**Crystals of space group R3m: minimum direct gaps**

The table below lists the minimum direct gaps of 15 crystals of space group R3m, which we calculate with r2SCAN in VASP. The crystal structures used here are relaxed beforehand with PBEsol. The column for mean atomic mass comes from the formula alone.

```
crystal      mean atomic mass (u)  minimum direct gap (eV)
ZrSi3O8                     25.29                    5.040
Ga3AlN4                     36.52                    2.607
Zn5SeS4                     53.41                    2.238
CdZnS2                      60.48                    1.879
Sc2In2BN5                   40.04                    1.836
Al4Ga3As2P5                 44.42                    1.722
YScAl2N4                    30.48                    1.664
Si7Ge                       33.65                    1.659
Zn4PbS5                     62.90                    1.505
Cd2SeS                      83.96                    1.177
MgHgS2                      72.25                    1.148
Zn2TeS                      72.60                    0.798
Cd5Te2SeS2                  96.03                    0.367
BiSbSe3                    113.53                    0.250
CdHgSeS                    106.01                    0.207
```

Of all crystals in the table, ZrSi3O8 has the largest minimum direct gap (5.040 eV) and CdHgSeS the smallest (0.207 eV). Crystals with a larger minimum direct gap mostly have a lower mean atomic mass. The tendency does not hold for Zn5SeS4 and YScAl2N4. With 2.238 eV against 1.664 eV, Zn5SeS4 has the larger minimum direct gap, yet its mean atomic mass (53.41 u) is higher than that of YScAl2N4 (30.48 u). A mean minimum direct gap of 0.848 eV holds for the 5 crystals that contain selenium, against 1.986 eV for the remaining ones.